We calculated the Debye temperature and lattice parameter c of 8 crystals of space group P31m that contain sulfur with PBE in the unnamed code. The results are collected in the table.

```
crystal        elastic Debye temperature (K)  c (Å)
Cd6TeSe2S3                               190   7.09
Zn3Cd3TeSe3S2                            220   6.91
Zn3Hg3Te2Se3S                            181   7.11
Mg6Te2SeS3                               258   6.90
Mg3Zn3TeSe3S2                            259   6.75
Zn6Te2SeS3                               272   6.66
Zn3Hg3TeSe3S2                            189   6.95
Cd6Te2SeS3                               183   7.18
```

In general, the lattice parameter c is smaller where the Debye temperature is higher. Cd6TeSe2S3 does not follow this tendency: its Debye temperature is higher than that of Zn3Hg3TeSe3S2 (190 K compared with 189 K), yet its lattice parameter c is larger (7.09 Å compared with 6.95 Å). A mean lattice parameter c of 7.06 Å is found for the 3 crystals that contain cadmium, against 6.87 Å for the remaining ones. In this set, Zn6Te2SeS3 has the smallest lattice parameter c, 6.66 Å, and Cd6Te2SeS3 the largest, 7.18 Å.